Computed effective electron mass and mean nearest-neighbour distance in crystals that contain tantalum

Calculations with revTPSS, performed in VASP, provide the effective electron mass and mean nearest-neighbour distance of the 15 crystals that contain tantalum gathered in the following table.

| crystal | electron mass (mₑ) | mean nearest-neighbour distance (Å) |
|---|---|---|
| Rb2TaNbO6 (Fm-3m) | 0.39 | 2.193 |
| Cs2TaNbO6 (Fm-3m) | 0.40 | 2.231 |
| Li2TaNbO6 (Fm-3m) | 0.40 | 2.144 |
| Na2TaNbO6 (Fm-3m) | 0.40 | 2.147 |
| TaAgO3 (R-3c) | 0.45 | 2.082 |
| TaTl3Se4 (I-43m) | 0.57 | 2.713 |
| Li2TaNbO6 (R-3) | 0.63 | 1.994 |
| Li2TaVO6 (R-3) | 0.63 | 1.917 |
| Li2TaSbO6 (R-3) | 0.64 | 1.972 |
| Li2TaAsO6 (R-3) | 0.67 | 1.885 |
| Ca2Ta2O7 (Fd-3m) | 0.71 | 2.063 |
| Ba2Ta2O7 (Fd-3m) | 0.80 | 2.121 |
| Na3TaS4 (I-43m) | 1.24 | 2.527 |
| TaCu3S4 (P-43m) | 1.28 | 2.331 |
| LiTaO3 (R-3) | 2.72 | 1.961 |

For these crystals, the effective electron mass and the mean nearest-neighbour distance appear to vary independently of one another. Averaged over the 5 crystals that contain niobium, the effective electron mass is 0.44 mₑ, while the remaining crystals average 0.97 mₑ. The largest effective electron mass in the table belongs to LiTaO3 (2.72 mₑ), and the smallest to Rb2TaNbO6 (0.39 mₑ).